This table covers 8 crystals of space group P6_3mc. For each, it gives the lattice parameter a, effective electron mass, effective hole mass and band gap, calculated with rVV10 in the unnamed code.

```
crystal,a (Å),electron mass (mₑ),hole mass (mₑ),band gap (eV)
MoTeSe,3.4773,0.6,1.135,0.633
PbO,4.0799,0.5,2.071,1.526
PbBr2,4.4605,0.4,0.752,2.241
BiTeF,4.2214,0.3,0.411,0.884
ZnPbSe2,4.1172,0.2,0.762,0.555
ZnPbTe2,4.4002,0.2,0.863,0.415
BiTeCl,4.3305,0.2,0.653,0.990
GaInS2,3.7891,0.1,0.217,0.558
```

The largest effective hole mass in the table belongs to PbO (2.071 mₑ). The smallest effective hole mass belongs to GaInS2 (0.217 mₑ). Crystals with a larger effective hole mass tend to have a larger effective electron mass. ZnPbSe2 and BiTeF go against this trend. The effective hole mass of ZnPbSe2 is larger (0.762 mₑ against 0.411 mₑ). Yet its effective electron mass is smaller: 0.2 mₑ against 0.3 mₑ. The 4 crystals that contain lead have a mean effective hole mass of 1.112 mₑ. The others have a mean of 0.604 mₑ.